## Band gaps for a set of crystals of space group R-3m that contain oxygen

Calculated with LDA (VWN) in FLEUR, the band gaps of 16 crystals of space group R-3m that contain oxygen are collected in the table below. Relaxation of the crystal structures had been carried out with PBE beforehand. Mean atomic masses were derived from the formulas, not obtained from the calculations.

| crystal | band gap (eV) | mean atomic mass (u) |
|---|---|---|
| AuSbO2 | 0.00 | 87.68 |
| AuAsO2 | 0.25 | 75.97 |
| HfTaO4 | 0.00 | 70.57 |
| HfNbO4 | 0.00 | 55.90 |
| ZrHfO4 | 3.29 | 55.62 |
| InCuO2 | 0.20 | 52.59 |
| CoAgO2 | 0.00 | 49.70 |
| NiO | 0.41 | 37.35 |
| Mg2Zn3O5 | 1.64 | 32.47 |
| Li2NbCo3O8 | 0.64 | 29.40 |
| KScO2 | 3.50 | 29.01 |
| NaCoO2 | 0.68 | 28.48 |
| LiGaO2 | 3.69 | 27.17 |
| Mg3ZnO4 | 3.06 | 25.29 |
| LiCoO2 | 0.83 | 24.47 |
| LiAlO2 | 6.11 | 16.48 |

For the 4 entries that contain lithium, the mean band gap comes to 2.82 eV. For the rest it is 1.09 eV. Where band gap is larger, mean atomic mass is usually lower. Against the tendency, ZrHfO4 shows a larger band gap than Li2NbCo3O8 (3.29 eV vs. 0.64 eV), while its mean atomic mass is higher (55.62 u vs. 29.40 u). Calculated with LDA (VWN), band gaps are usually smaller than those measured.